Calculations with HSE06 in the unnamed plane-wave code supplied the density of states near the Fermi level and work function of the 8 films that contain scandium shown in the table. A relaxation with r2SCAN preceded these calculations and supplied the crystal structures.

<table>
<tr><th>crystal</th><th>crystal structure</th><th>film</th><th>DOS within 0.2 eV of the Fermi level (states/eV per atom)</th><th>work function (eV)</th></tr>
<tr><td>ScWO4(010)</td><td>Cmmm</td><td>6.9 Å</td><td>0.31</td><td>4.454</td></tr>
<tr><td>Sc2BiP(11-20)</td><td>P6_3/mmc</td><td>9.4 Å</td><td>0.33</td><td>4.138</td></tr>
<tr><td>Sc5As4Se(110)</td><td>I4/m</td><td>6.0 Å</td><td>0.33</td><td>3.674</td></tr>
<tr><td>MgSc2N(10-10)</td><td>P6_3/mmc</td><td>8.3 Å</td><td>0.66</td><td>3.047</td></tr>
<tr><td>Sc3AlCu2(101)</td><td>P4/mmm</td><td>9.2 Å</td><td>0.73</td><td>3.582</td></tr>
<tr><td>Sc5NiAg4(110)</td><td>P4/mmm</td><td>6.9 Å</td><td>0.74</td><td>3.423</td></tr>
<tr><td>Sc6As2S(110)</td><td>C2/m</td><td>3.5 Å</td><td>0.79</td><td>2.915</td></tr>
<tr><td>Sc2Sb(101)</td><td>P4/nmm</td><td>3.7 Å</td><td>0.84</td><td>2.233</td></tr>
</table>

The density of states near the Fermi level is highest for Sc2Sb(101), with 0.84 states/eV per atom, and lowest for ScWO4(010), with 0.31 states/eV per atom. As the density of states near the Fermi level increases, the work function tends to decrease. Sc3AlCu2(101) has a higher density of states near the Fermi level than MgSc2N(10-10) (0.73 states/eV per atom against 0.66 states/eV per atom), yet its work function is larger, at 3.582 eV against 3.047 eV.